**Calculated density of states near the Fermi level and maximum shift of a host atom of point defects in crystals that contain tellurium**

The following table gives the calculated density of states near the Fermi level and maximum shift of a host atom of 11 point defects in crystals that contain tellurium. The calculations were carried out with r2SCAN in VASP.

| crystal | crystal structure | defect | DOS within 0.4 eV of the Fermi level (states/eV per atom) | max. shift of a host atom (Å) |
|---|---|---|---|---|
| CdSnTeSe | R3m | Te vacancy, cell of 27 atoms | 0.138 | 0.5 |
| CdSnPbTe3 | P3m1 | Pb interstitial, cell of 25 atoms | 0.247 | 2.9 |
| RuTe2 | Pa-3 | Te vacancy, cell of 23 atoms | 0.268 | 0.4 |
| In2TeSe | R-3m | Te vacancy, cell of 27 atoms | 0.327 | 0.4 |
| HfSnTe4 | Imma | Te vacancy (next to 1 Hf and 2 Sn), cell of 23 atoms | 0.344 | 0.4 |
| GaIn2Te3 | P-3m1 | H interstitial, cell of 25 atoms | 0.375 | 0.8 |
| GeSb2Te4 | R-3m | Te-on-Sb antisite, cell of 28 atoms | 0.412 | 0.2 |
| Tl5Te3 | I4/mcm | Tl vacancy (6-fold site), cell of 31 atoms | 0.416 | 0.3 |
| ThSbTe | P4/nmm | Sb vacancy, cell of 23 atoms | 0.449 | 0.2 |
| GaSnTe2 | P4/mmm | Sn vacancy, cell of 31 atoms | 0.464 | 0.1 |
| In2GeTe4 | – | Ge vacancy, sheet, cell of 27 atoms | 0.513 | 0.3 |

As a rule, though not without exceptions, the crystals with the higher densities of states near the Fermi level are those with the smaller maximum shifts of a host atom. The tendency does not hold for the H interstitial in GaIn2Te3 and the Te vacancy in RuTe2. Here the H interstitial in GaIn2Te3 has the higher density of states near the Fermi level (0.375 states/eV per atom, against 0.268 states/eV per atom for the Te vacancy in RuTe2), but its maximum shift of a host atom, 0.8 Å, is larger than the 0.4 Å found for the Te vacancy in RuTe2.